The table below lists the gap between filled and empty levels and maximum atomic spin moment of 12 point defects in crystals that contain chlorine, calculated with LDA in VASP. The crystal structures had previously been relaxed with PBEsol.

```
crystal	crystal structure	defect	gap between filled and empty levels (eV)	max. spin moment of an atom (μB)
Cs2PtCl6	Fm-3m	Pt vacancy, cell of 35 atoms	0.48	0.62
K2PdCl4	P4/mmm	Cl vacancy, +0.75% biaxial strain in the (001) plane, cell of 27 atoms	0.30	0.57
PbClF	Pmmn	F interstitial, −2% biaxial strain in the (100) plane, cell of 25 atoms	0.14	0.29
ZrHfN2Cl2	–	Hf vacancy, sheet, cell of 23 atoms	0.09	0.28
LiCl	Immm	Cd-doped, +1.5% biaxial strain in the (110) plane, cell of 54 atoms	0.06	0.33
NaCl	rock salt	Cl vacancy, cell of 31 atoms	0.05	0.01
Li5PS4Cl2	Amm2	6.25% Bi	0.03	0.35
TiCdCl6	–	Nb-doped, sheet, cell of 32 atoms	0.02	0.46
Cr3AlCl4O4	–	Cr vacancy (6-fold site), sheet, cell of 23 atoms	0.00	2.39
Na4BrCl3	Pm-3m	Te-doped, cell of 32 atoms	0.00	0.40
WPCl	–	P-on-Cl antisite, sheet, cell of 36 atoms	0.00	0.00
KCl	Immm	Se-doped, −1% biaxial strain in the (110) plane, cell of 32 atoms	0.00	0.48
```

The maximum atomic spin moment and the gap between filled and empty levels appear to be unrelated in this table.